**Mean nearest-neighbour distance and surface energy of films with (11-20) faces that contain cobalt**

Let's look at 10 films with (11-20) faces that contain cobalt. We use UPET with PET-OMat-S to calculate their mean nearest-neighbour distance and surface energy, and the table sums them up.

| crystal | crystal structure | film | mean nearest-neighbour distance (Å) | surface energy (J/m²) |
|---|---|---|---|---|
| CoAs2O6(11-20) | P-31m | 7.2 Å | 1.827 | 1.08 |
| CoNiCu(11-20) | P3m1 | 5.0 Å | 2.393 | 2.17 |
| Al2Co(11-20) | P-3m1 | 5.5 Å | 2.387 | 1.53 |
| CoNiSi2Ge2(11-20) | R-3m | 5.8 Å | 2.344 | 1.19 |
| CoNiPt(11-20) | P3m1 | 3.9 Å | 2.426 | 2.19 |
| CoNiPd(11-20) | P3m1 | 5.2 Å | 2.423 | 1.87 |
| Al2CoCu3(11-20) | R-3m | 5.8 Å | 2.353 | 1.13 |
| CoCuSi4(11-20) | R-3m | 7.8 Å | 2.323 | 1.11 |
| CoPd(11-20) | R-3m | 9.2 Å | 2.521 | 1.68 |
| ZnCo(11-20) | WC type | 5.1 Å | 2.390 | 1.41 |

Of all these crystals, CoAs2O6(11-20) shows the smallest mean nearest-neighbour distance at 1.827 Å, while CoPd(11-20) reaches 2.521 Å, the largest mean nearest-neighbour distance here. When the surface energy goes up, the mean nearest-neighbour distance mostly goes up with it. Compare CoNiCu(11-20) with CoPd(11-20). With 2.17 J/m² against 1.68 J/m², CoNiCu(11-20) has the higher surface energy, yet its mean nearest-neighbour distance of 2.393 Å comes out smaller than the 2.521 Å we find for CoPd(11-20).